The table lists the band gaps of 8 crystals that contain gallium, as calculated with WC in PySCF 2.15.1. The structures used had been relaxed beforehand with r2SCAN. The mean atomic mass listed in the table is obtained from the formula alone.

```json
[
  {"crystal": "GaInN2", "structure": "P-6m2", "band gap (eV)": 0.00, "mean atomic mass (u)": 53.14},
  {"crystal": "Ga3AsN2", "structure": "P3m1", "band gap (eV)": 0.00, "mean atomic mass (u)": 52.02},
  {"crystal": "Ga2PN", "structure": "P3m1", "band gap (eV)": 0.00, "mean atomic mass (u)": 46.11},
  {"crystal": "GaSbTeS2", "structure": "Imm2", "band gap (eV)": 0.00, "mean atomic mass (u)": 76.64},
  {"crystal": "GaInN2", "structure": "P3m1", "band gap (eV)": 0.24, "mean atomic mass (u)": 53.14},
  {"crystal": "Al3GaSb2As2", "structure": "Pm", "band gap (eV)": 0.63, "mean atomic mass (u)": 68.00},
  {"crystal": "Al3GaAs2P2", "structure": "Pm", "band gap (eV)": 1.37, "mean atomic mass (u)": 45.31},
  {"crystal": "CsGaCl3", "structure": "Fm-3m", "band gap (eV)": 1.63, "mean atomic mass (u)": 61.80}
]
```

- Ga2PN and Al3GaAs2P2 have nearly the same mean atomic mass (46.11 u and 45.31 u), but clearly different values of band gap (0.00 eV and 1.37 eV).
- No consistent connection is found here between mean atomic mass and band gap.
- The mean band gap is 0.06 eV among the 4 crystals that contain nitrogen and 0.91 eV among the others.